**Calculated net spin moment per atom, degree of spin polarisation near the Fermi level and density of states near the Fermi level of crystals that contain nickel**

Here are 9 crystals that contain nickel with their net spin moment per atom, degree of spin polarisation near the Fermi level and density of states near the Fermi level. Every value comes from an r2SCAN calculation run in VASP. The crystal structures were relaxed beforehand with PBEsol, a different method from the one used for these values. Keep in mind that some of these crystals exist only on paper, and calculations like these cannot show whether all of them can be made.

\begin{tabular}{lrrrr}
\hline
crystal & structure & net moment per atom (μB) & degree of spin polarisation (\%) & DOS within 0.2 eV of the Fermi level (states/eV per atom) \\
\hline
Ti2Ta2NiRu5 & P4mm & 0.109 & 36 & 0.6 \\
NiAg & P3m1 & 0.306 & 59 & 0.7 \\
Ni5Pt & P-3m1 & 0.645 & 72 & 1.1 \\
Al4Co2NiIr & P4/mmm & 0.139 & 38 & 0.3 \\
Co2Ni4PdPt & Pmmm & 0.970 & 75 & 1.0 \\
Ni3Pd & Imm2 & 0.653 & 76 & 1.2 \\
Fe2Ni & Cmme & 1.967 & 64 & 0.7 \\
MnFeNi3Pd3 & Amm2 & 1.295 & 51 & 0.5 \\
Al3CoNiIr & P3m1 & 0.230 & 54 & 0.3 \\
\hline
\end{tabular}

The 3 crystals that contain palladium have a mean density of states near the Fermi level of 0.9 states/eV per atom, compared with 0.6 states/eV per atom for the rest. Look down the table and a trend appears: crystals whose density of states near the Fermi level is higher usually have a degree of spin polarisation near the Fermi level that is higher. Compare Ti2Ta2NiRu5 with Al3CoNiIr. Ti2Ta2NiRu5 has a higher density of states near the Fermi level, 0.6 states/eV per atom against 0.3 states/eV per atom, and still its degree of spin polarisation near the Fermi level, at 36 %, is lower than that of Al3CoNiIr, at 54 %.